**Table of electronic permittivity and band gap for crystals of space group R3**

This table holds calculated values of the electronic permittivity and band gap for 6 crystals of space group R3. The calculations were done in VASP at the LDA level. All structures had first been relaxed with r2SCAN, and the calculations were then done on those structures.

```
crystal,electronic relative permittivity,band gap (eV)
CaMgSn2O6,3.89,2.74
Zn2SiSnO6,4.33,2.17
HfZn2SiO6,4.50,3.44
AlIn3O6,4.55,1.76
SrCaTi2O6,4.77,3.53
ScIn3O6,4.82,2.13
```

The largest band gap in the table belongs to SrCaTi2O6 (3.53 eV). The smallest band gap belongs to AlIn3O6 (1.76 eV). If we compare the electronic permittivity with the band gap, no consistent pattern appears for these crystals.

With LDA, calculated band gaps usually fall short of measured ones.